Table of density of states near the Fermi level and formation energy for crystals of space group P4/mmm that contain molybdenum

Here you'll find 8 crystals of space group P4/mmm that contain molybdenum. For each, the density of states near the Fermi level and formation energy were calculated with PBEsol in the unnamed plane-wave code.

| crystal | DOS within 0.2 eV of the Fermi level (states/eV per atom) | formation energy (eV/atom) |
|---|---|---|
| AgMo | 0.7 | 0.4698 |
| TaMo7 | 0.5 | −0.0675 |
| V5Mo3 | 1.0 | −0.1053 |
| Nb5Mo3 | 0.8 | −0.1103 |
| Nb4WMo5 | 0.6 | −0.1133 |
| Ta5Mo3 | 0.9 | −0.1620 |
| Al6WMo | 0.8 | −0.1729 |
| WMoSi4 | 0.1 | −0.5289 |

In this table, the formation energy and the density of states near the Fermi level don't seem to be related in any clear way. At 0.4698 eV/atom, the formation energy of AgMo is the highest formation energy here. The lowest formation energy is that of WMoSi4, at −0.5289 eV/atom.